Using VASP, SCAN calculations were carried out for 11 crystals that contain niobium. The table holds their calculated band gap and effective electron mass. Before these calculations, the structures were relaxed with r2SCAN. The mean atomic mass column followed directly from each formula and was not calculated.

| crystal | band gap (eV) | mean atomic mass (u) | electron mass (mₑ) |
|---|---|---|---|
| Sr4Nb2O9 (P-3m1) | 3.460 | 45 | 0.8 |
| Ca4Nb2O9 (P-3m1) | 3.496 | 33 | 0.9 |
| NbCrO4 (Cmcm) | 2.098 | 35 | 0.8 |
| Ta3NbO10 (Pmm2) | 2.186 | 57 | 0.6 |
| Na2TaNbO6 (R3) | 3.241 | 42 | 0.8 |
| NaLiTaNbO6 (R3) | 3.740 | 40 | 1.3 |
| Nb2S5 (Pbam) | 0.594 | 49 | 0.5 |
| Sc2TaNbO8 (P2) | 4.144 | 41 | 2.0 |
| Nb2SnPb3O9 (Cm) | 1.567 | 71 | 0.9 |
| YNbO4 (P2/c) | 3.816 | 41 | 2.0 |
| TaNb2AsO10 (Pm) | 0.602 | 43 | 0.7 |

Crystals with a larger band gap mostly had a larger effective electron mass as well. Sr4Nb2O9 and Nb2SnPb3O9 went against this tendency. Sr4Nb2O9 had the larger band gap (3.460 eV against 1.567 eV), yet its effective electron mass (0.8 mₑ) was smaller than that of Nb2SnPb3O9 (0.9 mₑ).